VASP 6.6.1 calculations at the r2SCAN+rVV10 level provide the formation energy and mean nearest-neighbour distance listed here for 11 crystals of two elements.

```
crystal   structure  formation energy (eV/atom)  mean nearest-neighbour distance (Å)
SeO2     P2_12_12_1                      −0.767                                 1.69
NiO2         rutile                      −0.831                                 1.84
ZnO        P4_2/mnm                      −1.654                                 1.94
BiO2       P4_2/mnm                      −1.128                                 2.22
Al2Ir        I4/mmm                      −0.771                                 2.62
V3Sb2          R-3m                      −0.213                                 2.65
CdS       rock salt                      −0.771                                 2.72
MoTe2           R3m                      −0.299                                 2.72
TiPt      CsCl type                      −0.843                                 2.73
HfTe2     CdI2 type                      −0.980                                 2.88
LaAg      CsCl type                      −0.256                                 3.29
```

- For this set of crystals, formation energy and mean nearest-neighbour distance vary without any clear connection.
- Averaged over the 4 crystals that contain oxygen, the formation energy is −1.095 eV/atom. For the rest it is −0.590 eV/atom.
- With −0.213 eV/atom, V3Sb2 has the highest formation energy listed, while ZnO has the lowest at −1.654 eV/atom.